### Shear modulus and Debye temperature computed for a set of crystals of three elements

The shear modulus and Debye temperature of 18 crystals of three elements were computed at the SevenNet-l3i5 level with SevenNet. The table below collects the results.

```
crystal,structure,shear modulus (GPa),elastic Debye temperature (K)
In4SeS5,C2,17,219
AlW4S8,F-43m,32,270
KBiO2,R-3m,32,283
ZrW2Si2,I4/mmm,52,298
Cu2PtIr,R3m,71,300
PdIrRe6,P-6m2,99,306
Na2HCl,R-3m,12,324
MgCuO2,Cm,20,327
TiVGe4,F222,52,365
Hf5S2N5,C2/m,70,366
CoNiO3,R3c,38,405
Mn2SiO4,spinel,44,479
TiGeC2,P3m1,58,505
Zr3HfO8,P1,83,513
TaNbC2,P4/mmm,162,569
ScGaO3,R32,75,584
Si3Ge3N8,R3,118,762
AlBN2,R3m,99,905
```

As a tendency, the Debye temperature was higher for crystals with a higher shear modulus. Cu2PtIr was an exception when compared with CoNiO3. Its shear modulus was higher, 71 GPa against 38 GPa, and yet its Debye temperature was lower, 300 K against 405 K.